**Crystals that contain nitrogen: computed elastic constant C12 and effective electron mass**

We calculated the elastic constant C12 and effective electron mass of 12 crystals that contain nitrogen. The method was PBEsol, and the program was the unnamed code. The results are in the table.

```
crystal	C12 (GPa)	electron mass (mₑ)
YAlN2 (P-6m2)	170.30	0.1
Al4GaB7N12 (P3m1)	169.11	0.4
Zr3Ge3N8 (R-3m)	151.79	0.5
Al5GaN6 (P31m)	134.59	0.3
AgPN2 (I-42d)	129.97	0.5
Al2Ga3BN6 (P3m1)	129.14	0.3
Sc2InN3 (P-3m1)	112.02	0.5
Ga6PN5 (P31m)	107.31	0.1
MgGeN2 (I-42d)	100.09	0.2
HgCN2 (R-3m)	72.15	0.5
KMgScN2 (P-4m2)	60.01	0.4
LiMg4B3N6 (Im-3m)	43.70	0.3
```

The elastic constant C12 ranged from 43.70 GPa for LiMg4B3N6 to 170.30 GPa for YAlN2. No clear pattern connected effective electron mass with elastic constant C12 among these crystals. The 3 crystals that contain magnesium had a mean elastic constant C12 of 67.93 GPa. The others averaged 130.71 GPa.